The minimum optical phonon frequency, bulk modulus and Young's modulus in this table were calculated for 12 crystals that contain aluminium with PET-OMat-S. The calculations were run in UPET 0.3.1.

| crystal | structure | min. optical phonon at Γ (cm⁻¹) | bulk modulus (GPa) | Young's modulus (GPa) |
|---|---|---|---|---|
| AlInBAs3 | Cm | 69.84 | 71.0 | 105 |
| TiAlAg2 | P4/mmm | 82.30 | 102.3 | 82 |
| Y2AlGaPt8 | Cmmm | 27.17 | 161.4 | 140 |
| Al5Cu3Pt2 | P4/mmm | 53.33 | 136.6 | 79 |
| TiNbAl3Co3 | P-4m2 | 104.04 | 146.8 | 148 |
| Sc4AlN5 | R-3m | 118.88 | 199.1 | 339 |
| Al2Ga2InP5 | R3m | 48.21 | 74.2 | 109 |
| Al3GaIn2Sb6 | P3m1 | 24.18 | 43.5 | 59 |
| Hf3Ti3Al2C4 | P-3m1 | 47.64 | 153.7 | 272 |
| AlCoCu2 | P4mm | 175.86 | 150.5 | 123 |
| Mg2VAlO6 | Cc | 86.28 | 104.2 | 127 |
| HfTi3Al2C2 | P3m1 | 74.84 | 133.3 | 245 |

The Young's modulus and the bulk modulus tend to rise together: a higher Young's modulus usually comes with a higher bulk modulus. Not every pair follows the pattern. For Al2Ga2InP5 and Al5Cu3Pt2, the Young's moduli are 109 GPa and 79 GPa, so Al2Ga2InP5 has the higher Young's modulus, yet the bulk moduli are 74.2 GPa and 136.6 GPa, and the bulk modulus of Al2Ga2InP5 is the lower one.

The tendency is broken again by HfTi3Al2C2 and AlCoCu2. With 245 GPa, the Young's modulus of HfTi3Al2C2 is higher than the 123 GPa of AlCoCu2, whereas its bulk modulus is lower, at 133.3 GPa compared with 150.5 GPa. Of all entries, Al3GaIn2Sb6 has the lowest Young's modulus at 59 GPa, and Sc4AlN5 the highest at 339 GPa. The 3 crystals that contain indium have a mean Young's modulus of 91 GPa, and the others one of 173 GPa.